## Crystals of space group C2: formation energy and volume per atom

The following table collects the calculated formation energy and volume per atom of 16 crystals of space group C2. The calculations were carried out in MACE at the MACE-MPA-0+D3(BJ) level.

| crystal | formation energy (eV/atom) | volume per atom (Å³) |
|---|---|---|
| Ti2GeO6 | −2.678 | 16.58 |
| Ge2SnO6 | −1.739 | 14.83 |
| AlGaP2S8 | −0.550 | 21.32 |
| La4SeSO12 | −2.830 | 14.00 |
| SiPbCl6 | −1.250 | 29.10 |
| LuYSi2O7 | −3.492 | 12.84 |
| Nb2ZnCdS7 | −0.639 | 23.97 |
| LaScNb2O8 | −3.205 | 12.55 |
| SiGeSn2O8 | −1.956 | 16.18 |
| AlGa5Sb4As2 | −0.171 | 26.57 |
| LaLuNb2O8 | −3.307 | 12.91 |
| Li3Al2GaS6 | −1.088 | 19.10 |
| ZnGe3O7 | −1.783 | 11.36 |
| Al3InHg2Te8 | −0.298 | 32.98 |
| In2Cu2TeS3 | −0.434 | 23.03 |
| LaNb2AlO8 | −2.969 | 13.15 |

A larger volume per atom goes, as a rule, with a higher formation energy. A counterexample is provided by LaNb2AlO8 and ZnGe3O7. The volume per atom is 13.15 Å³ for LaNb2AlO8 and 11.36 Å³ for ZnGe3O7, so that of LaNb2AlO8 is larger. The formation energy is −2.969 eV/atom for LaNb2AlO8 and −1.783 eV/atom for ZnGe3O7, so that of LaNb2AlO8 is lower. The formation energy ranges from −3.492 eV/atom for LuYSi2O7 to −0.171 eV/atom for AlGa5Sb4As2.